This brief records the elastic constant C13 and volume per atom calculated for 8 crystals that contain gallium. All values came from PBEsol calculations run in Quantum ESPRESSO 7.5.

| crystal | structure | C13 (GPa) | volume per atom (Å³) |
|---|---|---|---|
| ScAl2Ga3N6 | P-4m2 | 147.09 | 11.5 |
| AlGaTlP3 | P3m1 | 39.99 | 22.3 |
| ScGa5N6 | P-4m2 | 143.53 | 11.8 |
| GaBP2 | P-4m2 | 72.52 | 15.4 |
| GaInAg2O4 | P-3m1 | 89.92 | 13.2 |
| GaB2P3 | I-4m2 | 75.77 | 14.1 |
| ScAlGa2O6 | R3 | 122.72 | 9.8 |
| MgGa2GeN4 | I-4 | 137.16 | 11.5 |

The largest volume per atom in the table belonged to AlGaTlP3 (22.3 Å³), the smallest to ScAlGa2O6 (9.8 Å³). In general, the elastic constant C13 was lower where the volume per atom was larger.

ScGa5N6 (volume per atom 11.8 Å³, elastic constant C13 143.53 GPa) and ScAlGa2O6 (volume per atom 9.8 Å³, elastic constant C13 122.72 GPa) did not fit: the crystal with the larger volume per atom had the higher elastic constant C13. For the 3 entries that contain phosphorus, the mean volume per atom came to 17.3 Å³. For the others it came to 11.6 Å³.